Below are the mean nearest-neighbour distance, density and formation energy of 7 crystals of space group R32. They were calculated with MACE-MPA-0+D3(BJ). The program was MACE. Unlike the other columns, the mean atomic mass does not come from the calculations. It is read off the formula.

| crystal | mean nearest-neighbour distance (Å) | mean atomic mass (u) | density (g/cm³) | formation energy (eV/atom) |
|---|---|---|---|---|
| GeSnO3 | 2.022 | 47.87 | 6.323 | -1.4510 |
| BaZrAl2O6 | 2.007 | 37.85 | 5.714 | -3.0840 |
| SrGeO3 | 2.045 | 41.65 | 5.321 | -2.2140 |
| SrZrAl2O6 | 1.964 | 32.88 | 5.303 | -3.2371 |
| CaZrAl2O6 | 1.939 | 28.13 | 4.721 | -3.2951 |
| MgZrAl2O6 | 1.913 | 26.55 | 4.646 | -3.1784 |
| Al5InN6 | 1.908 | 27.81 | 4.374 | -1.1241 |

The table shows a tendency. The mean nearest-neighbour distance mostly grows with the mean atomic mass. GeSnO3 and SrGeO3 form an exception. GeSnO3 has the higher mean atomic mass of the two, with 47.87 u against 41.65 u. Its mean nearest-neighbour distance, however, is smaller, with 2.022 Å against 2.045 Å.